Table of lattice parameter a and density for crystals of space group Fmm2 that contain nitrogen

We look at 8 crystals of space group Fmm2 that contain nitrogen. The table gives their lattice parameter a and density. The values were calculated in UPET 0.3.1 with PET-MAD-S 1.6.

| crystal | a (Å) | density (g/cm³) |
|---|---|---|
| Ta2W2CN3 | 5.7077 | 15.38 |
| W8SiCN6 | 5.8380 | 15.25 |
| Ta4C3N | 5.7235 | 14.21 |
| WMo3N4 | 5.7138 | 10.85 |
| Zr4TaNbMo2N8 | 6.0636 | 8.84 |
| Sc6GaInN8 | 7.3422 | 4.45 |
| Al2GaBN4 | 5.9517 | 4.20 |
| K2Na2Pb2P3N | 8.5129 | 3.75 |

There is a trend. A larger lattice parameter a tends to go with a lower density. W8SiCN6 has a larger lattice parameter a than WMo3N4 (5.8380 Å against 5.7138 Å). Yet its density is higher: 15.25 g/cm³ against 10.85 g/cm³. The lattice parameter a ranges from 5.7077 Å for Ta2W2CN3 to 8.5129 Å for K2Na2Pb2P3N.